We calculated the surface energy, density of states near the Fermi level, mean nearest-neighbour distance and work function for 13 films that contain silicon with r2SCAN in the unnamed code. The results are given in the table.

| crystal | crystal structure | film | surface energy (J/m²) | DOS within 0.2 eV of the Fermi level (states/eV per atom) | mean nearest-neighbour distance (Å) | work function (eV) |
|---|---|---|---|---|---|---|
| Cu2SiTe3(100) | Imm2 | 6.3 Å | 0.3 | 0.8 | 2.50 | 5.23 |
| MgSi(010) | P-1 | 17.3 Å | 0.8 | 0.2 | 2.56 | 3.06 |
| Si3C(11-20) | R3m | 6.8 Å | 1.1 | 0.2 | 1.97 | 4.87 |
| CoNiSi2(001) | P2_1 | 4.5 Å | 1.4 | 0.5 | 2.26 | 4.77 |
| ZrTiSi2Ge2(100) | C2 | 6.6 Å | 1.6 | 0.5 | 2.59 | 4.12 |
| TiSiGe(001) | C2/c | 6.5 Å | 1.8 | 0.9 | 2.55 | 3.94 |
| Ni2Pd4Si3(010) | Amm2 | 5.3 Å | 2.0 | 0.3 | 2.32 | 4.71 |
| HfVSi4(010) | Amm2 | 3.6 Å | 2.0 | 0.9 | 2.41 | 4.64 |
| TiTaSi4(100) | Amm2 | 5.3 Å | 2.0 | 0.6 | 2.48 | 4.68 |
| VW3Si6Ge2(100) | C2/m | 11.8 Å | 2.2 | 0.5 | 2.54 | 4.59 |
| CoNiSiGe(010) | Pmn2_1 | 10.5 Å | 2.3 | 0.7 | 2.29 | 4.75 |
| VSi2(11-20) | P6_222 | 9.8 Å | 2.3 | 0.6 | 2.46 | 4.34 |
| Ti2NiPtSi2(100) | Pmn2_1 | 7.4 Å | 2.6 | 0.7 | 2.39 | 4.57 |

Reading down the column, we found the largest mean nearest-neighbour distance for ZrTiSi2Ge2(100) (2.59 Å) and the smallest mean nearest-neighbour distance for Si3C(11-20) (1.97 Å). As a rule, though not without exceptions, the crystals with the larger work function were those with the smaller mean nearest-neighbour distance. Comparing Cu2SiTe3(100) with Ni2Pd4Si3(010) gave a counterexample. The work function of Cu2SiTe3(100), 5.23 eV, was larger than that of Ni2Pd4Si3(010), 4.71 eV, whereas its mean nearest-neighbour distance, 2.50 Å, was larger than the 2.32 Å found for Ni2Pd4Si3(010).